**Crystals of space group Cm and their computed minimum optical phonon frequency, volume per atom and transverse speed of sound**

Here we gather the calculated minimum optical phonon frequency, volume per atom and transverse speed of sound of 18 crystals of space group Cm. Every value was obtained with PET-MAD-S 1.6+D3(BJ) using UPET.

| crystal | min. optical phonon at Γ (cm⁻¹) | volume per atom (Å³) | transverse speed of sound (km/s) |
|---|---|---|---|
| AlGaSe3 | 57.6 | 22.162 | 2.32 |
| MgZnCd4Te6 | 28.2 | 33.085 | 1.59 |
| AlGa3P2N2 | 112.0 | 15.102 | 4.00 |
| Ga3In3Sb2N4 | 54.9 | 17.627 | 2.06 |
| AlGa3Bi2As2 | 41.5 | 26.704 | 2.30 |
| AlIn2As2P | 63.2 | 25.174 | 2.56 |
| BeCu2SiSeS3 | 94.5 | 16.973 | 3.15 |
| ZnCu2SiSeS3 | 69.1 | 18.329 | 2.68 |
| Sb4TeSe5 | 46.9 | 28.078 | 1.87 |
| Zn2BeHg3Te6 | 17.9 | 30.281 | 1.61 |
| Al2Ga2InN5 | 118.5 | 11.605 | 4.41 |
| Al4SbAs2P | 64.2 | 23.473 | 3.22 |
| Al4In3As2P5 | 52.4 | 22.925 | 3.11 |
| Ga4SbAs2P | 57.6 | 23.190 | 2.77 |
| Sb2Te2Se | 34.1 | 31.086 | 1.69 |
| AlGa2In3P6 | 60.9 | 22.647 | 2.98 |
| Zn2BeHg3Se6 | 10.9 | 24.641 | 1.73 |
| AlB2PN2 | 183.6 | 13.106 | 4.52 |

On the whole, the minimum optical phonon frequency and the transverse speed of sound rise together: where the minimum optical phonon frequency is higher, the transverse speed of sound is mostly higher too, with some exceptions. AlIn2As2P and Al4In3As2P5 run against this tendency. AlIn2As2P has the higher minimum optical phonon frequency (63.2 cm⁻¹ against 52.4 cm⁻¹), while its transverse speed of sound of 2.56 km/s is lower than the 3.11 km/s of Al4In3As2P5. Another case runs against the tendency too. The minimum optical phonon frequency of MgZnCd4Te6 is higher than that of Zn2BeHg3Se6, 28.2 cm⁻¹ as against 10.9 cm⁻¹, but MgZnCd4Te6 shows a lower transverse speed of sound, 1.59 km/s as opposed to 1.73 km/s. AlB2PN2 stands out with a transverse speed of sound of 4.52 km/s, the highest in the table, while the transverse speed of sound of MgZnCd4Te6, at 1.59 km/s, is the lowest. Grouping the table in two, the 4 crystals that contain nitrogen reach a mean transverse speed of sound of 3.75 km/s, and the other crystals one of 2.40 km/s.